# Formation energy and maximum atomic spin moment of crystals that contain gallium: calculated values

I ran PBEsol calculations in VASP 6.6.1 for 6 crystals that contain gallium, and the table gives their formation energy and maximum atomic spin moment. The mean atomic mass is fixed by the formula of each crystal, so it is not an output of the calculations.

```
crystal     structure  formation energy (eV/atom)  mean atomic mass (u)  max. spin moment of an atom (μB)
Ga2Cu4O7     P6_3/mmc                     -0.9887                  38.9                               0.4
ErScGaAu        F-43m                     -0.7221                 119.7                               2.5
CeGa3Pt         I-4m2                     -0.6848                 108.9                               0.4
TiMn2Ga5       I4/mmm                     -0.3000                  63.3                               2.3
CsEuGa4H4        P2/m                     -0.2814                  56.8                               6.5
Mn3GaCo3Pb       P4mm                      0.1890                  77.3                               3.1
```

Where the formation energy is higher, the maximum atomic spin moment is mostly larger too. CeGa3Pt does not follow this: its formation energy is higher than that of ErScGaAu (-0.6848 eV/atom against -0.7221 eV/atom), yet its maximum atomic spin moment is smaller (0.4 μB against 2.5 μB). The highest formation energy in the table belongs to Mn3GaCo3Pb (0.1890 eV/atom), the lowest to Ga2Cu4O7 (-0.9887 eV/atom).